# Elastic constant C11, elastic constant C13 and formation energy of crystals of space group I-42d

Below are the elastic constant C11, elastic constant C13 and formation energy of 7 crystals of space group I-42d. All values come from PET-OMAD-S calculations run in UPET.

```
crystal  C11 (GPa)  C13 (GPa)  formation energy (eV/atom)
TaSiC2       303.4     167.18                      0.1232
BSi2As       182.3      71.24                     −0.0716
GaCuS2       110.2      69.96                     −0.6169
GaCuSe2       88.8      55.91                     −0.4548
GaCuTe2       71.3      44.01                     −0.2240
LiAlS2        66.0      39.82                     −1.2845
SiSnP2       106.4      37.29                      0.0261
```

The formation energy and the elastic constant C11 tend to rise together: a higher formation energy usually goes with a higher elastic constant C11. The tendency does not hold for GaCuTe2 and GaCuS2. Although the formation energy of GaCuTe2, −0.2240 eV/atom, is higher than that of GaCuS2, −0.6169 eV/atom, its elastic constant C11 of 71.3 GPa is lower than the 110.2 GPa of GaCuS2. The highest formation energy in the table belongs to TaSiC2, at 0.1232 eV/atom, and the lowest to LiAlS2, at −1.2845 eV/atom.